Calculated volume per atom, degree of spin polarisation near the Fermi level and net spin moment per atom of crystals of space group P4mm

The table lists the volume per atom, degree of spin polarisation near the Fermi level and net spin moment per atom of 16 crystals of space group P4mm, calculated with PBEsol in VASP 6.6.1. These results do not establish that every crystal listed can be synthesised. Some are known only as calculated structures.

```
crystal       volume per atom (Å³)  degree of spin polarisation (%)  net moment per atom (μB)
PrScZnAg                      20.8                             70.7                      0.63
HfTiAg3                       17.3                              4.5                      0.04
CeCu2BiSe2O2                  16.8                             93.1                      0.11
Mn2Cu2PbAs                    15.9                             30.8                      1.29
CrInCoCu                      13.9                              7.3                      1.02
ScMnCoMo                      13.8                             64.5                      0.27
CoCuAg2                       13.8                             71.0                      0.41
CoIr3Si2Ge2                   13.8                             24.1                      0.10
Co3Pd3Pt2                     13.3                             37.1                      0.88
Fe2Co3Au3                     13.3                             58.9                      1.32
TiFeNiPt                      13.1                             63.1                      0.65
FeCo2Ni2Pt3                   12.4                             52.3                      1.05
Fe3NiPt                       12.0                             41.7                      1.79
Ti2V2Mn2FeCo                  12.0                             27.9                      0.08
CrCoBi2O6                     11.3                             78.0                      0.30
CoNiSb2O6                     11.1                             14.3                      0.10
```

In this table, the degree of spin polarisation near the Fermi level and the net spin moment per atom show no clear relation.